Distance to the site's neighbours, change in volume per atom and substitution energy of arsenic-doped crystals

The following table contains calculated values: the distance to the site's neighbours, change in volume per atom and substitution energy of 14 arsenic-doped crystals, obtained with rev-vdW-DF2 in VASP 6.6.1.

| crystal | crystal structure | defect | mean distance to neighbours (Å) | change in volume (%) | substitution energy (eV) |
|---|---|---|---|---|---|
| SnSb2Te2S2 | R3m | As-doped, cell of 28 atoms | 2.76 | -2.1 | 0.135 |
| GeSb2Te4 | R3m | As-doped, cell of 28 atoms | 2.78 | -2.1 | 0.307 |
| Sn2TeS3 | P3m1 | As-doped, cell of 24 atoms | 2.74 | -1.4 | 1.319 |
| Sb4Te5Se | R3m | As-doped, cell of 40 atoms | 2.83 | -1.0 | 0.697 |
| NbWTeSe3 | P3m1 | As-doped, −1% biaxial strain in the (0001) plane, cell of 24 atoms | 2.54 | -0.9 | 1.407 |
| GeSb2S4 | R3m | As-doped, cell of 28 atoms | 2.89 | -0.8 | 1.116 |
| WSe2 | P6_3/mmc | As-doped, cell of 24 atoms | 2.54 | -0.8 | 1.502 |
| Mo2Te3Se | P-6m2 | As-doped, cell of 36 atoms | 2.55 | -0.7 | 1.064 |
| W2Se3S | P3m1 | As-doped, cell of 24 atoms | 2.56 | -0.7 | 1.408 |
| Sn2SeS3 | P3m1 | As-doped, cell of 36 atoms | 2.71 | -0.4 | 1.969 |
| NbSe2 | P-6m2 | As-doped, cell of 36 atoms | 2.59 | -0.3 | 1.557 |
| WMoTe2S2 | P-6m2 | As-doped, cell of 24 atoms | 2.58 | -0.3 | 1.332 |
| WTeS | P-6m2 | As-doped, cell of 24 atoms | 2.58 | -0.2 | 1.500 |
| Ga3InS4 | P3m1 | As-doped, cell of 32 atoms | 2.41 | 0.1 | 1.847 |

Of the crystals listed, As-doped Sn2SeS3 has the highest substitution energy, 1.969 eV, and As-doped SnSb2Te2S2 the lowest, 0.135 eV. In general, a higher substitution energy goes together with a larger change in volume per atom. An exception is As-doped WSe2. Its substitution energy of 1.502 eV exceeds the 1.332 eV of As-doped WMoTe2S2, but its change in volume per atom, -0.8 %, is smaller than that of As-doped WMoTe2S2, -0.3 %. The 4 crystals that contain antimony have a mean substitution energy of 0.564 eV, while the others have one of 1.490 eV. The substitution energy of As-doped Sn2TeS3, 1.319 eV, lies close to that of As-doped WMoTe2S2, 1.332 eV. The change in volume per atom, however, is -1.4 % for As-doped Sn2TeS3 and -0.3 % for As-doped WMoTe2S2. All defects considered are neutral. Their energies are given for atoms exchanged with the pure elements.